Table of minimum direct gap, electron affinity and ionisation energy: films that contain sulfur

For 9 films that contain sulfur, minimum direct gap, electron affinity and ionisation energy were calculated with HSE06, using the unnamed plane-wave code. The table gives the results.

```
crystal,crystal structure,film,minimum direct gap (eV),electron affinity (eV),ionisation energy (eV)
Mg2ZnCd2S5(100),Imm2,4.0 Å,3.591,3.2,6.78
CdAg2SiS4(100),I-42m,8.3 Å,1.180,5.3,6.38
Cd3Hg2SeS4(100),I-4m2,8.3 Å,1.780,4.3,6.10
BeAg2SnS4(100),I-4,14.1 Å,2.478,3.6,6.01
InAg2BS4(100),I-4,5.5 Å,2.129,3.8,5.94
Sc2TeS2(010),Immm,7.6 Å,2.194,3.8,5.83
SrS3(010),Aea2,8.1 Å,2.562,3.1,5.64
SrCu2SiS4(100),I-42m,12.3 Å,2.608,3.0,5.60
Cu2GeSe2S(100),Cmc2_1,11.5 Å,1.496,4.0,5.48
```

5.3 eV for CdAg2SiS4(100) is the largest electron affinity listed. The smallest is 3.0 eV, for SrCu2SiS4(100). Sorting by minimum direct gap brings out an inverse trend. A larger minimum direct gap generally means a smaller electron affinity. The tendency does not always hold. For Mg2ZnCd2S5(100), the minimum direct gap is larger than for SrS3(010) (3.591 eV against 2.562 eV), and still its electron affinity is larger (3.2 eV against 3.1 eV). Split the table into the 3 crystals that contain cadmium and the rest. The mean electron affinity is 4.3 eV in the first group and 3.5 eV in the second.